# Net spin moments per atom in a set of crystals of four elements

For this report, the net spin moments per atom of 8 crystals of four elements were calculated with PBEsol using SIESTA, and the results are collected in the following table. The mean atomic mass in the table is not a result of the calculations, since it follows directly from the chemical formula.

```json
[
  {"crystal": "MnFe2Ni5Pd4", "structure": "Pmm2", "mean atomic mass (u)": 73.81, "net moment per atom (μB)": 1.183},
  {"crystal": "VMnAs2Br2", "structure": "Pm", "mean atomic mass (u)": 69.26, "net moment per atom (μB)": 0.676},
  {"crystal": "Mn2Cu2GeSb", "structure": "Pmm2", "mean atomic mass (u)": 71.89, "net moment per atom (μB)": 0.925},
  {"crystal": "MgCd2CoO4", "structure": "Cm", "mean atomic mass (u)": 46.51, "net moment per atom (μB)": 0.000},
  {"crystal": "Na2Fe3P2Cl2", "structure": "C2/c", "mean atomic mass (u)": 38.48, "net moment per atom (μB)": 0.671},
  {"crystal": "Ni3Cu2SbO8", "structure": "R-3m", "mean atomic mass (u)": 39.49, "net moment per atom (μB)": 0.215},
  {"crystal": "HfTi2VO8", "structure": "Cmm2", "mean atomic mass (u)": 37.76, "net moment per atom (μB)": 0.083},
  {"crystal": "ScCrInC", "structure": "P-6m2", "mean atomic mass (u)": 55.95, "net moment per atom (μB)": 0.351}
]
```

The net spin moment per atom ranges from 0.000 μB for MgCd2CoO4, which has the smallest net spin moment per atom, up to 1.183 μB for MnFe2Ni5Pd4, which has the largest net spin moment per atom. There is a tendency in the table for a larger net spin moment per atom to go together with a higher mean atomic mass, even if not every crystal fits it. An example that breaks the trend is Na2Fe3P2Cl2, whose net spin moment per atom of 0.671 μB is larger than the 0.000 μB of MgCd2CoO4, but whose mean atomic mass of 38.48 u is lower than the 46.51 u of MgCd2CoO4. The 3 crystals that contain manganese have a mean net spin moment per atom of 0.928 μB, compared with 0.264 μB for the rest.